# Crystals of space group P6/mmm: mean nearest-neighbour distance and density

The mean nearest-neighbour distance and density in the following table were computed in MACE 0.3.16 with MACE-MPA-0, for 8 crystals of space group P6/mmm. I added the mean atomic mass for comparison. It comes from the formula, not from the calculations.

```
crystal	mean atomic mass (u)	mean nearest-neighbour distance (Å)	density (g/cm³)
LaNi5	72.06	2.530	8.3
Ni	58.69	2.332	8.9
SrGe2	77.63	2.890	4.8
ScP2	35.63	2.537	3.6
LaCo5	72.26	2.534	8.2
TlPb2	206.26	3.336	10.7
CoSn	88.82	2.612	8.7
GaCo	64.33	2.462	7.5
```

The smallest mean nearest-neighbour distance belongs to Ni, at 2.332 Å. The largest belongs to TlPb2, at 3.336 Å. There is a general tendency for the mean atomic mass and the mean nearest-neighbour distance to rise together, though not in every case. LaNi5 and ScP2 go against this. The mean atomic mass of LaNi5 is higher (72.06 u against 35.63 u), but its mean nearest-neighbour distance is smaller than that of ScP2 (2.530 Å against 2.537 Å).